Volume per atom and minimum direct gap for a set of crystals that contain germanium

This table summarizes volume per atom and minimum direct gap of 13 crystals that contain germanium, as computed at the PBE level with GPAW.

```
crystal    structure  volume per atom (Å³)  minimum direct gap (eV)
SiGe3           P3m1                 22.96                    0.169
GeSnTe2           Pm                 31.17                    0.171
SiGe3          P-6m2                 22.96                    0.197
Si6Ge5Sn          Cm                 22.96                    0.250
SiGe          Pmc2_1                 22.09                    0.681
Si3Ge            R3m                 21.28                    1.034
Si2GeS6         C222                 28.07                    1.256
HfGe5N8           Pm                 13.59                    1.460
GeSnN2        P2_1/c                 17.05                    1.557
GeSnO4         I-4m2                 12.49                    1.617
Si2GeSnO8       Cmm2                  9.56                    2.112
Si2GeSnO8         C2                 16.17                    3.343
SiGeO4            Cm                 19.14                    4.351
```

A larger volume per atom mostly goes with a smaller minimum direct gap, though not in every case. For SiGeO4 and HfGe5N8, the trend is reversed: 19.14 Å³ against 13.59 Å³ in volume per atom, but 4.351 eV against 1.460 eV in minimum direct gap, so the minimum direct gap of SiGeO4 is larger. The 4 crystals that contain oxygen have a mean volume per atom of 14.34 Å³, the others 22.46 Å³. With 31.17 Å³, the volume per atom of GeSnTe2 is the largest in the set. At the other end, Si2GeSnO8 (Cmm2) has 9.56 Å³.